**Crystals of space group Imma that contain sulfur: lattice parameter a and density**

Table contents: lattice parameter a and density of 15 crystals of space group Imma that contain sulfur, from PET-MAD-S 1.6 calculations performed with UPET 0.3.1.

| crystal | a (Å) | density (g/cm³) |
|---|---|---|
| CaMgS2 | 7.7344 | 2.612 |
| TiSnS4 | 6.9966 | 3.737 |
| ZrSnS4 | 7.4330 | 3.906 |
| MoGeS4 | 6.5887 | 4.114 |
| MoSnS4 | 6.6555 | 4.253 |
| ZrHfS4 | 7.3088 | 4.677 |
| PdMoS4 | 6.4847 | 4.757 |
| HfSnS4 | 7.3381 | 5.021 |
| SnSeS | 7.4604 | 5.033 |
| ZrPtS4 | 7.2064 | 5.262 |
| TiWS4 | 6.6252 | 5.370 |
| PtSnS4 | 7.2025 | 5.460 |
| PtMoS4 | 6.4963 | 5.941 |
| PdPbS2 | 6.4814 | 6.957 |
| Pb2TeS | 7.6413 | 7.659 |

Pb2TeS has the highest density in the table (7.659 g/cm³), and CaMgS2 has the lowest density (2.612 g/cm³). The data give no consistent trend linking lattice parameter a to density. Along the series TiSnS4 3.737 g/cm³, ZrSnS4 3.906 g/cm³, HfSnS4 5.021 g/cm³, the density increases at each step down the group.